Electron affinity and minimum direct gap computed for films that contain zinc

The electron affinity and minimum direct gap given here for 11 films that contain zinc are results of LDA calculations carried out with Quantum ESPRESSO 7.5. The crystal structures were relaxed with PBE before these calculations.

\begin{tabular}{lrrrr}
\hline
crystal & crystal structure & film & electron affinity (eV) & minimum direct gap (eV) \\
\hline
MgZn3CdHgO6(10-10) & – & 10 Å, Hg at the surface & 5.3 & 1.18 \\
MgZn3Cd2O6(10-10) & – & 10 Å, Cd at the surface & 5.1 & 1.06 \\
Zn3CdO4(10-10) & – & 11 Å, Cd at the surface & 5.1 & 0.33 \\
ZnO(11-20) & wurtzite & 4.9 Å & 4.9 & 1.59 \\
Zn3Te2Se(10-10) & – & 11 Å, Se at the surface & 4.5 & 1.22 \\
ZnCd2Te2S(010) & Cm & 8.8 Å & 4.3 & 1.42 \\
Zn4CdTe2S3(11-20) & R3m & 8.3 Å & 4.2 & 1.55 \\
ZnS2(001) & Pa-3 & 12.0 Å & 4.2 & 1.71 \\
Zn2SeS(11-20) & P3m1 & 7.9 Å & 4.1 & 2.16 \\
ZnTe(10-10) & – & 11 Å, Te at the surface & 4.0 & 1.41 \\
ZnBeTeS(11-20) & R3m & 7.8 Å & 3.7 & 1.96 \\
\hline
\end{tabular}

A tendency is seen for the minimum direct gap to be smaller in crystals whose electron affinity is larger. ZnO(11-20) does not follow this tendency. Compared with ZnTe(10-10), it has the larger electron affinity (4.9 eV against 4.0 eV), but the larger minimum direct gap (1.59 eV against 1.41 eV). Among the crystals listed, the minimum direct gap is largest for Zn2SeS(11-20) at 2.16 eV and smallest for Zn3CdO4(10-10) at 0.33 eV.